## Table of defect formation energy and outward shift of the neighbours for point defects in crystals that contain oxygen

For 10 point defects in crystals that contain oxygen, the table reports the defect formation energy and outward shift of the neighbours as calculated with MACE-MPA-0 in MACE 0.3.16.

| crystal | crystal structure | defect | defect formation energy (eV) | mean outward shift of neighbours (Å) |
|---|---|---|---|---|
| MgO | Pm-3n | O vacancy, cell of 23 atoms | 0.89 | 0.05 |
| NaLiTa2O6 | R3 | Ta-on-Li antisite, cell of 40 atoms | 3.71 | -0.10 |
| CaMgC2O6 | R-3 | C vacancy, cell of 39 atoms | 9.52 | -0.24 |
| Ba2Ca2Cu3HgO8 | P4/mmm | Ca vacancy, cell of 31 atoms | 7.06 | 0.15 |
| BaTiO3 | cubic perovskite | Ba vacancy, cell of 34 atoms | 7.87 | 0.05 |
| CdO | Imm2 | Cd vacancy, −1% biaxial strain in the (110) plane, cell of 31 atoms | 1.97 | 0.22 |
| CaGa2O4 | spinel | Ca vacancy, cell of 27 atoms | 7.84 | 0.04 |
| ZrHfNb2O8 | P422 | Hf-on-Nb antisite, cell of 24 atoms | -3.95 | 0.09 |
| Cs2HgO2 | I4/mmm | O vacancy, −2% biaxial strain in the (001) plane, cell of 24 atoms | 2.48 | -0.17 |
| ZrHfO4 | Cmmm | Zr vacancy, cell of 23 atoms | 15.86 | 0.19 |

The table reveals no clear link between the defect formation energy and the outward shift of the neighbours. At 0.22 Å, the outward shift of the neighbours of the Cd vacancy in CdO is the largest in the table. The smallest outward shift of the neighbours belongs to the C vacancy in CaMgC2O6, with -0.24 Å. These energies describe neutral defects. The pure elements serve as the source and sink for exchanged atoms.